For each of 9 films with (001) faces, the table gives the work function and density of states near the Fermi level as calculated with PW91 in Quantum ESPRESSO 7.5. Crystal structures were relaxed beforehand with PBEsol.

<table>
<tr><th>crystal</th><th>crystal structure</th><th>film</th><th>work function (eV)</th><th>DOS within 0.2 eV of the Fermi level (states/eV per atom)</th></tr>
<tr><td>SnSb(001)</td><td>rock salt</td><td>15.2 Å</td><td>4.2</td><td>0.5</td></tr>
<tr><td>Ga2Cu(001)</td><td>P4/mmm</td><td>11.5 Å</td><td>4.7</td><td>0.4</td></tr>
<tr><td>ScP(001)</td><td>rock salt</td><td>15.8 Å</td><td>4.5</td><td>0.1</td></tr>
<tr><td>AlPt(001)</td><td>P2_13</td><td>9.7 Å</td><td>4.5</td><td>0.3</td></tr>
<tr><td>ZrN(001)</td><td>rock salt</td><td>11.4 Å</td><td>2.3</td><td>0.3</td></tr>
<tr><td>Zr2Ag(001)</td><td>I4/mmm</td><td>11.9 Å</td><td>3.9</td><td>1.3</td></tr>
<tr><td>ScB12(001)</td><td>Fm-3m</td><td>3.7 Å</td><td>5.9</td><td>0.4</td></tr>
<tr><td>HfN(001)</td><td>rock salt</td><td>4.5 Å</td><td>2.9</td><td>0.5</td></tr>
<tr><td>WMo(001)</td><td>Pmmm</td><td>6.7 Å</td><td>4.8</td><td>0.9</td></tr>
</table>

The data show no systematic dependence of density of states near the Fermi level on work function. Zr2Ag(001) has the highest density of states near the Fermi level in the table, 1.3 states/eV per atom. The lowest is that of ScP(001), 0.1 states/eV per atom.